### Table of density of states near the Fermi level, longitudinal speed of sound and transverse speed of sound for elemental crystals

The table lists the density of states near the Fermi level, longitudinal speed of sound and transverse speed of sound of 12 elemental crystals, calculated with WC in SIESTA.

```
crystal        DOS within 0.2 eV of the Fermi level (states/eV per atom)  longitudinal speed of sound (km/s)  transverse speed of sound (km/s)
Sn (I4/mmm)                                                          0.5                               3.150                               1.4
Mo (bcc)                                                             0.6                               6.621                               3.5
Fe (hcp)                                                             1.2                               8.026                               4.6
Pd (P6_3/mmc)                                                        2.2                               4.716                               1.9
W (bcc)                                                              0.5                               5.312                               2.9
Fe (bcc)                                                             0.9                               6.306                               3.3
Ni (fcc)                                                             1.6                               5.947                               3.1
Co (fcc)                                                             1.1                               6.488                               3.4
Ta (bcc)                                                             1.3                               4.229                               2.0
Ge (diamond)                                                         0.0                               5.030                               3.0
Ti (fcc)                                                             1.7                               5.737                               2.5
Au (fcc)                                                             0.3                               3.258                               1.2
```

The highest density of states near the Fermi level in the table belongs to Pd (2.2 states/eV per atom), the lowest to Ge (0.0 states/eV per atom). The data give no sign of a clear connection between density of states near the Fermi level and longitudinal speed of sound.